### The mean nearest-neighbour distance and density of crystals of space group P-4m2

Calculations with CHGNet 0.3.0 in the chgnet package supplied the mean nearest-neighbour distance and density for the 11 crystals of space group P-4m2 listed here. Unlike the other columns, the mean atomic mass was not calculated but derived from each formula.

```
crystal      mean nearest-neighbour distance (Å)  density (g/cm³)  mean atomic mass (u)
ZrHf3O8                                    2.067             9.14                  62.9
Hf3SnO8                                    2.060             9.45                  65.2
Si3Ge                                      2.386             3.08                  39.2
Ga2SbAs                                    2.560             5.22                  84.0
GaInAs2                                    2.552             5.20                  83.6
Hf3NbO8                                    2.059             9.30                  63.0
B2AsP                                      1.991             4.18                  31.9
Ca3Hf3Cd2C2                                2.527             7.07                  90.5
Co3Ni3Pt2                                  2.570            12.70                  92.9
YTaO4                                      2.113             7.90                  55.6
Hf3TiO8                                    2.020             8.90                  59.3
```

Of all the entries, Co3Ni3Pt2 shows the largest mean nearest-neighbour distance and B2AsP the smallest: 2.570 Å against 1.991 Å. A larger mean nearest-neighbour distance usually goes along with a higher mean atomic mass, although the pattern is not strict. The tendency does not hold everywhere. For Si3Ge, the mean nearest-neighbour distance is 2.386 Å, above the 2.059 Å of Hf3NbO8, but the mean atomic mass of Si3Ge, 39.2 u, is lower than that of Hf3NbO8, 63.0 u.